## Calculated volume per atom, Poisson's ratio and shear modulus for crystals of three elements

The following table gives the volume per atom, Poisson's ratio and shear modulus for 10 crystals of three elements. The values are results of SevenNet-l3i5 calculations run in SevenNet.

\begin{tabular}{lrrrr}
\hline
crystal & structure & volume per atom (Å³) & Poisson's ratio & shear modulus (GPa) \\
\hline
Nb2CuPt & P4/mmm & 16.2 & 0.4152 & 31.9 \\
Zr3Hf2S10 & C2/m & 19.7 & 0.3374 & 37.9 \\
SiCO4 & Cc & 11.0 & 0.1104 & 47.1 \\
W6P5N & P-62m & 13.5 & 0.3214 & 96.5 \\
La3SnO & Pm-3m & 26.0 & 0.3763 & 16.6 \\
NbVMo & I4mm & 15.7 & 0.4267 & 28.7 \\
SiGe2Sn & P-4m2 & 25.2 & 0.3336 & 24.6 \\
Nb6InPt & Pm-3 & 18.2 & 0.3770 & 46.3 \\
ScAlO3 & Imma & 9.8 & 0.3225 & 80.0 \\
Ti2GeO6 & C2 & 18.4 & 0.1089 & 16.2 \\
\hline
\end{tabular}

Of all crystals listed, W6P5N shows the highest shear modulus (96.5 GPa). At the other end of the range stands Ti2GeO6, with 16.2 GPa. Crystals with a higher shear modulus tend to have a smaller volume per atom, although the relation is not strict. The trend does not hold for all pairs. The shear modulus of Zr3Hf2S10 is higher than that of NbVMo (37.9 GPa against 28.7 GPa), but its volume per atom is larger (19.7 Å³ against 15.7 Å³). With a shear modulus of 47.1 GPa, SiCO4 is nearly matched by Nb6InPt (46.3 GPa) in this respect, yet the volume per atom differs markedly, being 11.0 Å³ for SiCO4 and 18.2 Å³ for Nb6InPt.